The table below gives the defect formation energy and density of states near the Fermi level of 9 platinum vacancies, calculated with PBE+D3(BJ) in GPAW.

| crystal | crystal structure | defect | defect formation energy (eV) | DOS within 0.4 eV of the Fermi level (states/eV per atom) |
|---|---|---|---|---|
| PtIrO4 | P-3m1 | Pt vacancy, cell of 23 atoms | 3.70 | 0.65 |
| TaPt3Se7S | P3m1 | Pt vacancy (site 2 of 3), cell of 35 atoms | 3.16 | 0.49 |
| TiPt2Se6 | P-3m1 | Pt vacancy, cell of 35 atoms | 3.07 | 0.41 |
| Pt3Se4S2 | C2/m | Pt vacancy (next to 4 S and 2 Se), cell of 26 atoms | 3.04 | 0.36 |
| Pt5Se6S4 | Cm | Pt vacancy (site 4 of 5), cell of 29 atoms | 2.86 | 0.33 |
| Pt3Te2Se3S | P3m1 | Pt vacancy (next to 6 Se), cell of 35 atoms | 2.74 | 0.38 |
| PtSe2 | CdI2 type | Pt vacancy, cell of 26 atoms | 2.18 | 0.30 |
| Pt2TeSe2S | Pm | Pt vacancy (next to 2 S, 3 Se and 1 Te), cell of 23 atoms | 1.87 | 0.35 |
| PtAs2 | P-3m1 | Pt vacancy, cell of 26 atoms | 1.08 | 0.38 |

You will see that density of states near the Fermi level and defect formation energy tend to rise together: where the density of states near the Fermi level is higher, the defect formation energy is mostly higher as well. A counterexample is the Pt vacancy in PtAs2, which has a higher density of states near the Fermi level than the Pt vacancy in Pt5Se6S4 (0.38 states/eV per atom against 0.33 states/eV per atom) and still a defect formation energy that is lower (1.08 eV against 2.86 eV). The highest density of states near the Fermi level in the table belongs to the Pt vacancy in PtIrO4, at 0.65 states/eV per atom, and the lowest to the Pt vacancy in PtSe2, at 0.30 states/eV per atom.